**Calculated formation energy and lattice parameter a for crystals of space group P-6m2 that contain carbon**

Below you'll find formation energy and lattice parameter a for 7 crystals of space group P-6m2 that contain carbon. These are calculated values. I used GPAW with revPBE. I didn't calculate the mean atomic mass. It's taken from the formula of each crystal.

```
crystal    mean atomic mass (u)  formation energy (eV/atom)  a (Å)
Ti6AlSiC4                 32.53                     -0.8333   3.09
NbVC2                     41.97                     -0.4032   3.06
Zr6AlSiC4                 54.20                     -0.8552   3.35
Nb6AlSiC4                 55.05                     -0.6215   3.14
ZrWC2                     74.77                     -0.1478   3.07
Hf6AlSiC4                 97.84                     -0.8550   3.32
W2SiC                    101.94                      0.0035   3.01
```

Crystals with a larger lattice parameter a mostly have a lower formation energy. It's a tendency, not a rule. Ti6AlSiC4 and Nb6AlSiC4 are a counterexample. With 3.14 Å against 3.09 Å, Nb6AlSiC4 has the larger lattice parameter a. But its formation energy is higher: -0.6215 eV/atom, against -0.8333 eV/atom for Ti6AlSiC4. Look at Ti6AlSiC4 3.09 Å, Zr6AlSiC4 3.35 Å, Hf6AlSiC4 3.32 Å. One element goes down its group, but the lattice parameter a doesn't move in one direction. W2SiC has the smallest lattice parameter a here, 3.01 Å. At the other end is Zr6AlSiC4, with 3.35 Å.